# Calculated defect formation energy, outward shift of the neighbours and density of states near the Fermi level of vanadium vacancies

This table contains 14 vanadium vacancies together with their defect formation energy, outward shift of the neighbours and density of states near the Fermi level, each calculated with r2SCAN as implemented in VASP.

| crystal | crystal structure | defect | defect formation energy (eV) | mean outward shift of neighbours (Å) | DOS within 0.4 eV of the Fermi level (states/eV per atom) |
|---|---|---|---|---|---|
| V | bcc | V vacancy, cell of 31 atoms | 2.460 | -0.2 | 1.411 |
| Ti3V2Si3 | P6_3/mcm | V vacancy, cell of 31 atoms | 2.948 | 0.0 | 0.623 |
| VB2 | P6/mmm | V vacancy, cell of 23 atoms | 0.226 | 0.0 | 0.306 |
| V3Ir | Pm-3n | V vacancy, cell of 31 atoms | 3.393 | 0.0 | 0.769 |
| V2AlC | P6_3/mmc | V vacancy, cell of 31 atoms | 3.827 | 0.0 | 0.529 |
| Ta2NbVC4 | Pmm2 | V vacancy, cell of 31 atoms | 3.841 | 0.1 | 0.348 |
| Ta2VC3 | I4/mmm | V vacancy, cell of 29 atoms | 3.241 | 0.1 | 0.270 |
| TaNbVC3 | P3m1 | V vacancy, cell of 23 atoms | 4.419 | 0.1 | 0.314 |
| TaVC2 | P4/mmm | V vacancy, cell of 31 atoms | 3.861 | 0.1 | 0.421 |
| TiVC2 | R-3m | V vacancy, cell of 27 atoms | 6.430 | 0.1 | 0.307 |
| NbVC | P3m1 | V vacancy, cell of 26 atoms | 4.555 | 0.1 | 0.598 |
| TaVN2 | P-6 | V vacancy (site 3 of 3), cell of 35 atoms | 4.038 | 0.1 | 0.246 |
| TaNbV2O8 | Cmm2 | V vacancy (site 2 of 2), cell of 23 atoms | 5.057 | 0.2 | 0.097 |
| VTlAgF6 | F-43m | V vacancy, cell of 35 atoms | 9.037 | 0.3 | 0.665 |

The defect formation energy ranges from 0.226 eV for the V vacancy in VB2 to 9.037 eV for the V vacancy in VTlAgF6. For most pairs of crystals in the table, the one with the higher defect formation energy also has the larger outward shift of the neighbours. Compared with the V vacancy in Ta2VC3, the V vacancy in V2AlC has a higher defect formation energy (3.827 eV against 3.241 eV) and nevertheless a smaller outward shift of the neighbours (0.0 Å against 0.1 Å).

Defect energies are for the neutral charge state and for exchange of atoms with the elements in their pure form.